This table holds calculated formation energy and band gap for 9 crystals of space group I4/m. The method was LDA, run in VASP. The mean atomic mass is not a calculated result. It follows from the formula.

```
crystal    mean atomic mass (u)  formation energy (eV/atom)  band gap (eV)
Ca2TaSbO6                 47.89                      −2.822            1.4
ZnGa2SiO6                 32.89                      −1.921            1.0
Sr2ZrHfS6                 63.73                      −1.932            0.8
Li2PCl5                   27.76                      −1.225            0.5
Ni4Mo                     66.14                      −0.127            0.0
Sr2ZrHfO6                 54.09                      −3.762            3.9
Sr2HfPbO6                 65.69                      −2.946            2.6
In2SiSnO6                 47.24                      −1.856            0.0
Sr2ZrTiO6                 41.03                      −3.647            2.7
```

Ni4Mo has the highest formation energy in the table, at −0.127 eV/atom. Sr2ZrHfO6 has the lowest, at −3.762 eV/atom. In most pairs of crystals, the one with the higher formation energy has the smaller band gap. ZnGa2SiO6 and Sr2ZrHfS6 break the tendency. With −1.921 eV/atom, the formation energy of ZnGa2SiO6 is higher than the −1.932 eV/atom of Sr2ZrHfS6. Its band gap, 1.0 eV, is larger than the 0.8 eV of Sr2ZrHfS6. 6 crystals in the table contain oxygen. Their mean formation energy is −2.826 eV/atom. The others average −1.095 eV/atom.

Band gaps from LDA usually fall short of measured ones. Calculations of this kind do not show whether all these crystals can be made. Some exist only on paper.